Here we consider 7 films that contain lead and report their surface energy and work function, which were calculated at the r2SCAN level with VASP.

| crystal | crystal structure | film | surface energy (J/m²) | work function (eV) |
|---|---|---|---|---|
| RhPb(10-10) | P6/mmm | 16.4 Å | 1.09 | 4.068 |
| SnPb2Te2Se(11-20) | P-3m1 | 6.6 Å | 0.50 | 4.300 |
| SnPb2Se3(100) | Immm | 6.4 Å | 0.54 | 4.290 |
| PbTe(010) | NiAs type | 3.9 Å | 0.44 | 4.487 |
| Pb2SeS(11-20) | R-3m | 6.5 Å | 0.61 | 4.362 |
| Si3Ge6SnPb2(10-10) | P31m | 18.7 Å | 0.62 | 4.126 |
| Pb3TeSe2(010) | C2/c | 6.6 Å | 0.51 | 4.535 |

- Among these crystals, Pb3TeSe2(010) has the largest work function, at 4.535 eV, while RhPb(10-10) has the smallest, at 4.068 eV.
- A larger work function generally goes along with a lower surface energy in this set.
- Not every pair follows this pattern. Although Pb2SeS(11-20) has a larger work function than SnPb2Te2Se(11-20), 4.362 eV versus 4.300 eV, its surface energy of 0.61 J/m² is higher than that of SnPb2Te2Se(11-20), which is 0.50 J/m².
- If we separate the 3 crystals that contain tellurium from the rest, their mean work function is 4.441 eV, against 4.212 eV for the others.